## Crystals of space group Pm that contain germanium and their lattice parameter b, longitudinal speed of sound, minimum optical phonon frequency and shear modulus

We have now calculated the lattice parameter b, longitudinal speed of sound, minimum optical phonon frequency and shear modulus for 12 crystals of space group Pm that contain germanium, using SevenNet-l3i5 in SevenNet, and the results are collected in the table.

```
crystal      b (Å)  longitudinal speed of sound (km/s)  min. optical phonon at Γ (cm⁻¹)  shear modulus (GPa)
HfGeSn2O8    3.966                                5.75                             37.0                42.68
NiPt3Si2Ge2  3.616                                4.14                             37.0                30.32
CoPt3Ge4     3.689                                3.84                             43.2                29.17
Cu2AgGe      4.277                                3.76                             54.8                17.86
CoNiPt2Ge4   3.612                                4.17                             64.6                34.87
Ni6Ir2Si3Ge  3.708                                4.82                             69.3                41.38
Ni6Pd2Si3Ge  3.699                                4.95                             73.6                36.35
Ni6Ir2Si7Ge  3.442                                5.54                             75.5                50.59
Si8Ge3C5     3.029                                7.20                             78.3                51.58
ZrV3Si2Ge2   3.765                                6.14                            109.8                54.86
Co2Ni2SiGe3  3.239                                5.30                            112.3                40.63
CoNi3Si3Ge   3.269                                5.93                            135.0                43.28
```

Si8Ge3C5 comes out on top for longitudinal speed of sound with 7.20 km/s, while Cu2AgGe sits at the bottom with 3.76 km/s. On the whole, the shear modulus follows the longitudinal speed of sound upward, although some crystals may not fit the trend. A case that breaks the pattern is HfGeSn2O8 next to Ni6Ir2Si7Ge. Its longitudinal speed of sound is higher, 5.75 km/s compared with 5.54 km/s, and still its shear modulus is lower, 42.68 GPa compared with 50.59 GPa.